The table below lists the lattice parameter a, density and density of states near the Fermi level of 10 crystals of space group Immm that contain boron, all calculated with r2SCAN in VASP 6.6.1.

| crystal | a (Å) | density (g/cm³) | DOS within 0.2 eV of the Fermi level (states/eV per atom) |
|---|---|---|---|
| Hf4TiB5 | 3.39 | 10.0 | 0.536 |
| Hf3BN2 | 3.27 | 13.0 | 0.203 |
| ThCr2B6 | 3.11 | 7.8 | 0.321 |
| LaCr2B6 | 3.09 | 5.9 | 0.429 |
| YCr2B6 | 3.07 | 5.2 | 0.417 |
| MgAlB4 | 3.04 | 3.0 | 0.120 |
| Co2MoB4 | 3.01 | 7.5 | 0.257 |
| Fe2MoB4 | 3.00 | 7.2 | 0.439 |
| V3B4 | 2.97 | 5.5 | 0.384 |
| Sc2InB2N5 | 2.88 | 4.9 | 0.087 |

The lattice parameter a and the density tend to move together. A larger lattice parameter a usually comes with a higher density, but not in every case. One exception is YCr2B6 compared with Fe2MoB4. Although the lattice parameter a of YCr2B6 is larger, at 3.07 Å against 3.00 Å, its density of 5.2 g/cm³ is lower than the 7.2 g/cm³ of Fe2MoB4. Likewise, when we compare MgAlB4 with V3B4, MgAlB4 has the larger lattice parameter a of the two, at 3.04 Å versus 2.97 Å, whereas its density, 3.0 g/cm³, is lower than that of V3B4, which is 5.5 g/cm³. Of all the crystals listed, Hf4TiB5 has the largest lattice parameter a (3.39 Å) and Sc2InB2N5 the smallest (2.88 Å).